# Calculated values of formation energy, density and volume per atom across crystals of space group P4/mmm that contain cobalt

For 14 crystals of space group P4/mmm that contain cobalt, we calculated the formation energy, density and volume per atom with r2SCAN+rVV10, using the unnamed code, and the results are collected in the table below. No calculation is needed for the mean atomic mass, which follows from the formula of each crystal.

<table>
<tr><th>crystal</th><th>formation energy (eV/atom)</th><th>mean atomic mass (u)</th><th>density (g/cm³)</th><th>volume per atom (Å³)</th></tr>
<tr><td>TiCoF6</td><td>−3.087</td><td>27.6</td><td>3.2</td><td>14.438</td></tr>
<tr><td>Y2Al8Co</td><td>−0.458</td><td>41.1</td><td>3.9</td><td>17.711</td></tr>
<tr><td>Al3Co</td><td>−0.223</td><td>35.0</td><td>4.2</td><td>13.706</td></tr>
<tr><td>Sr3Fe2CoO6</td><td>−2.201</td><td>44.1</td><td>5.5</td><td>13.294</td></tr>
<tr><td>Al2CoCu</td><td>−0.382</td><td>44.1</td><td>6.1</td><td>11.979</td></tr>
<tr><td>Al3Co2Ag</td><td>−0.355</td><td>51.1</td><td>6.6</td><td>12.808</td></tr>
<tr><td>Al2CoAg</td><td>−0.296</td><td>55.2</td><td>6.7</td><td>13.668</td></tr>
<tr><td>Y2Ga8Co</td><td>−0.508</td><td>72.2</td><td>6.8</td><td>17.514</td></tr>
<tr><td>Y2CoSn8</td><td>−0.285</td><td>107.9</td><td>7.5</td><td>23.759</td></tr>
<tr><td>Y2In8Co</td><td>−0.408</td><td>105.0</td><td>7.7</td><td>22.579</td></tr>
<tr><td>In2Co</td><td>0.042</td><td>96.2</td><td>8.4</td><td>18.925</td></tr>
<tr><td>AlGa4Co5</td><td>−0.269</td><td>60.1</td><td>8.8</td><td>11.354</td></tr>
<tr><td>TaCo2Ru</td><td>−0.112</td><td>100.0</td><td>13.2</td><td>12.568</td></tr>
<tr><td>CoW</td><td>0.181</td><td>121.4</td><td>15.8</td><td>12.748</td></tr>
</table>

Among these crystals, CoW has the highest density at 15.8 g/cm³, while TiCoF6 has the lowest at 3.2 g/cm³. As a rule, though not without exceptions, a higher density goes along with a higher mean atomic mass in this set. The trend does not hold for AlGa4Co5 and Y2CoSn8. Although the density of AlGa4Co5, 8.8 g/cm³, is higher than that of Y2CoSn8, 7.5 g/cm³, its mean atomic mass is lower, at 60.1 u against 107.9 u. The atoms of Y2CoSn8 take up more space than those of AlGa4Co5, at 23.759 Å³ compared with 11.354 Å³, and this outweighs their greater mass, making Y2CoSn8 the less dense crystal. Going down the group in the series Y2Al8Co 3.9 g/cm³, Y2Ga8Co 6.8 g/cm³, Y2In8Co 7.7 g/cm³, each replacement raises the density.